# Crystals that contain phosphorus: mean nearest-neighbour distance and density

For 11 crystals that contain phosphorus, mean nearest-neighbour distance and density were computed at the LDA level with SIESTA 5.4.2, as listed below.

```
crystal,mean nearest-neighbour distance (Å),density (g/cm³)
In2BP3 (Imm2),2.17,4.701
AlGa4P4N (R3m),2.22,4.110
Mo3PC2 (R32),2.23,8.297
In2PN (P3m1),2.26,5.721
RuP2 (Pnnm),2.27,6.378
CdGeP2 (I-42d),2.38,4.714
Ga3SbAs2P2 (Cm),2.41,5.163
BaNi2AsP (I4mm),2.45,6.705
GaIn2SbP2 (P3m1),2.50,5.114
In3SbP2 (P3m1),2.57,5.252
Mg3AsP (Pmm2),2.60,2.627
```

The density is highest for Mo3PC2 at 8.297 g/cm³ and lowest for Mg3AsP at 2.627 g/cm³. The mean nearest-neighbour distance and the density do not follow each other in any clear way here. Similar mean nearest-neighbour distance does not mean similar density: AlGa4P4N and Mo3PC2 have 2.22 Å and 2.23 Å, yet 4.110 g/cm³ and 8.297 g/cm³.